**Table of density, effective hole mass and band gap for crystals that contain germanium**

The table below lists the density, effective hole mass and band gap of 8 crystals that contain germanium. All values were calculated with PBEsol in VASP. These calculations say nothing about whether every crystal listed can be made. A few exist only on paper.

```json
[
  {"crystal": "SiGe", "structure": "C2/m", "density (g/cm³)": 3.9, "hole mass (mₑ)": 0.14, "band gap (eV)": 0.4},
  {"crystal": "Cs2GeSnCl6", "structure": "P4/m", "density (g/cm³)": 3.6, "hole mass (mₑ)": 0.06, "band gap (eV)": 0.5},
  {"crystal": "ZnGeSnO4", "structure": "Imma", "density (g/cm³)": 5.9, "hole mass (mₑ)": 1.38, "band gap (eV)": 0.5},
  {"crystal": "KAgGeO3", "structure": "C2/c", "density (g/cm³)": 4.9, "hole mass (mₑ)": 1.04, "band gap (eV)": 0.9},
  {"crystal": "SiGe3Sn2N8", "structure": "Cm", "density (g/cm³)": 6.6, "hole mass (mₑ)": 0.83, "band gap (eV)": 1.1},
  {"crystal": "Zr2GeSnO8", "structure": "I-42m", "density (g/cm³)": 6.4, "hole mass (mₑ)": 2.01, "band gap (eV)": 2.5},
  {"crystal": "SiGeO4", "structure": "P312", "density (g/cm³)": 2.7, "hole mass (mₑ)": 2.09, "band gap (eV)": 4.2},
  {"crystal": "CaGeH2O4", "structure": "I-42d", "density (g/cm³)": 3.7, "hole mass (mₑ)": 2.57, "band gap (eV)": 4.3}
]
```

As a rule, a larger band gap goes with a larger effective hole mass, though the rule need not hold for every pair. The tendency does not hold for SiGe3Sn2N8 and ZnGeSnO4. Although the band gap is larger for SiGe3Sn2N8, at 1.1 eV compared with 0.5 eV, its effective hole mass of 0.83 mₑ is smaller than the 1.38 mₑ of ZnGeSnO4. Averaged over the 5 crystals that contain oxygen, the effective hole mass is 1.82 mₑ. For the remaining crystals the mean is 0.34 mₑ.